Calculated density of states near the Fermi level and Fermi velocity of crystals of space group P4/mmm

16 crystals of space group P4/mmm listed. Their density of states near the Fermi level and Fermi velocity were calculated with PBEsol, run in FLEUR MaX-R8.1. Crystal structures: relaxed with PBE first. The values here were calculated on those. Mean atomic mass here is a formula value, not an output of the runs.

```
crystal  DOS within 0.2 eV of the Fermi level (states/eV per atom)  mean Fermi velocity (×10⁵ m/s)  mean atomic mass (u)
MnGa                                                         0.483                           5.041                 62.33
HfCrN2                                                       0.350                           5.752                 64.62
Al2PtRh                                                      0.410                           6.042                 87.99
MnAl2Co                                                      0.442                           3.937                 41.96
InCuAu2                                                      0.304                          11.344                143.08
YHfRu2                                                       0.423                           6.687                117.38
Ti2PN                                                        0.572                           5.221                 35.18
CdCoO2                                                       1.096                           1.023                 50.84
ZrCrRu2                                                      1.102                           2.280                 86.34
Li2MgSb                                                      0.213                           8.214                 39.99
HfGeN2                                                       0.359                           7.059                 69.78
CuAu                                                         0.298                           9.281                130.26
Ga2Fe                                                        0.793                           2.819                 65.10
HfWSi2                                                       0.624                           3.846                104.62
AgAuO                                                        0.237                           7.522                106.95
ZnAgPt2                                                      0.346                           9.004                140.85
```

As density of states near the Fermi level goes up, Fermi velocity mostly goes down. A few rows do not fit. InCuAu2 and Li2MgSb go against this. Density of states near the Fermi level: 0.304 states/eV per atom for InCuAu2, 0.213 states/eV per atom for Li2MgSb. Fermi velocity: 11.344 ×10⁵ m/s for InCuAu2, 8.214 ×10⁵ m/s for Li2MgSb. So InCuAu2 has the higher density of states near the Fermi level but the higher Fermi velocity. Largest value of density of states near the Fermi level is for ZrCrRu2 (1.102 states/eV per atom). Smallest is for Li2MgSb (0.213 states/eV per atom). Of these crystals, 3 contain gold. Their densities of states near the Fermi level average 0.280 states/eV per atom, against 0.555 states/eV per atom for the others.